Elk 10.4.9 calculations at the PBEsol level supplied the minimum direct gaps of the 19 crystals that contain oxygen collected here. All geometries had first been relaxed with r2SCAN, a different method from the one used here. Mean atomic masses are fixed by the formula alone and are not outputs of the calculations.

| crystal | mean atomic mass (u) | minimum direct gap (eV) |
|---|---|---|
| WO3 (ReO3 type) | 58.0 | 1.6 |
| SrTiO3 (P4mm) | 36.7 | 2.3 |
| YTaO4 (P-4m2) | 55.6 | 2.8 |
| SiGeO4 (Cmmm) | 27.5 | 3.1 |
| LaLuO3 (P3m1) | 72.4 | 4.3 |
| SnO2 (Pbcn) | 50.2 | 1.3 |
| Lu2O3 (R3m) | 79.6 | 2.6 |
| BaTiO3 (P4mm) | 46.6 | 2.2 |
| ZrO2 (Pbcn) | 41.1 | 4.3 |
| HfSnO4 (P4/mmm) | 60.2 | 0.9 |
| CaZnO2 (P-6m2) | 34.4 | 1.1 |
| Rb2NbSbO6 (Fm-3m) | 48.2 | 2.0 |
| In2O3 (R-3) | 55.5 | 1.2 |
| LaScO3 (P3m1) | 46.4 | 3.7 |
| HfTiO4 (P-4m2) | 48.4 | 2.4 |
| Al2O3 (R3m) | 20.4 | 4.2 |
| Mg2ZnO3 (P-3m1) | 27.0 | 3.2 |
| ZrSiO4 (Cmmm) | 30.6 | 1.3 |
| La2SO2 (P-3m1) | 68.4 | 3.1 |

In this table, mean atomic mass and minimum direct gap show no clear relation.